I used VASP with r2SCAN+rVV10 to calculate the ionisation energy and band gap of 11 sheets that contain tin, and the table lists the results. The crystal structures were relaxed beforehand with a different method, r2SCAN+D3(BJ).

| crystal | form | ionisation energy (eV) | band gap (eV) |
|---|---|---|---|
| PtSn2S6 | 2 layers | 6.6 | 1.705 |
| GeSnSe4 | single layer | 6.1 | 0.487 |
| ZrSnS4 | single layer | 6.9 | 0.646 |
| BaSnF4 | single layer | 5.9 | 4.515 |
| SnO | 4 layers | 4.3 | 0.377 |
| ZrSn3S8 | single layer | 7.0 | 1.119 |
| Zr2HfSnS8 | 2 layers | 6.8 | 1.238 |
| HfSnS4 | single layer | 6.9 | 0.702 |
| SnF4 | 3 layers | 11.3 | 4.417 |
| HfSnSe2S2 | 2 layers | 6.4 | 0.149 |
| Pt2SnS6 | 2 layers | 6.4 | 1.527 |

In this table, the band gap and the ionisation energy show no clear relation to each other. Of the crystals in the table, BaSnF4 has the largest band gap (4.515 eV) and HfSnSe2S2 the smallest (0.149 eV). Averaged over the 7 crystals that contain sulfur, the band gap is 1.012 eV. For the rest of the table, the mean is 2.449 eV.